**Crystals of space group Cm that contain bromine and their formation energy, minimum direct gap and effective hole mass**

The table below lists the formation energy, minimum direct gap and effective hole mass of 9 crystals of space group Cm that contain bromine, calculated with PBEsol in VASP. From the formula alone follows the mean atomic mass, so this column is not a calculated result.

\begin{tabular}{lrrrr}
\hline
crystal & mean atomic mass (u) & formation energy (eV/atom) & minimum direct gap (eV) & hole mass (mₑ) \\
\hline
Rb2BrClO6 & 38.2 & -0.812 & 3.9 & 2.3 \\
K2BrClO6 & 29.0 & -0.803 & 3.8 & 1.7 \\
Cs2IBrO6 & 56.9 & -0.955 & 3.1 & 1.2 \\
Cs2Ge2Br3Cl3 & 75.7 & -1.327 & 0.7 & 0.1 \\
CsGeI2Br & 107.8 & -1.089 & 0.7 & 0.1 \\
K2Ge2I3Br3 & 84.4 & -1.043 & 0.6 & 0.1 \\
Cs2Ge2I3Br3 & 103.1 & -1.138 & 0.5 & 0.1 \\
Rb2Ge2I3Br3 & 93.7 & -1.080 & 0.4 & 0.1 \\
CsAuBr2Cl & 105.0 & -1.054 & 0.3 & 0.1 \\
\hline
\end{tabular}

Where the formation energy is higher, the effective hole mass is in most cases larger too. Compared with Rb2BrClO6, K2BrClO6 has the higher formation energy (−0.803 eV/atom against −0.812 eV/atom), but its effective hole mass, 1.7 mₑ, is smaller than the 2.3 mₑ of Rb2BrClO6. Split by whether they contain oxygen, the crystals give mean values of formation energy of −0.857 eV/atom for the 3 that do and −1.122 eV/atom for those that do not.